This data set lists the ionisation energy and band gap of 9 films that contain oxygen. All values were calculated with PBE in CP2K 2026.2. The crystal structures had been relaxed beforehand with PBEsol, not with the method used for these calculations.

```
crystal          crystal structure   film  ionisation energy (eV)  band gap (eV)
La2MgTiO6(010)              P2_1/c  5.6 Å                    5.19           3.31
LiAlO2(11-20)                 R-3m  5.6 Å                    6.03           3.50
MgZn3Hg2O6(100)                 C2  5.1 Å                    5.97           1.85
CaLi2GeO4(100)               I-42m  7.7 Å                    7.00           3.44
Y2TeO6(10-11)                  R-3  9.8 Å                    5.94           2.82
YTaO4(100)                    P2_1  5.1 Å                    6.78           3.01
Zn2SO(010)                      Cm  5.2 Å                    6.17           2.24
ZrHfO4(010)                 P2_1/m  5.4 Å                    5.86           3.17
Mg3ZnO4(110)                P4/mmm  4.2 Å                    4.93           2.33
```

Of the crystals listed, MgZn3Hg2O6(100) has the smallest band gap (1.85 eV) and LiAlO2(11-20) the largest (3.50 eV). Within this table, band gap and ionisation energy show no clear relationship. Of the crystals in the table, 3 contain zinc. Their mean band gap is 2.14 eV, whereas the others average 3.21 eV.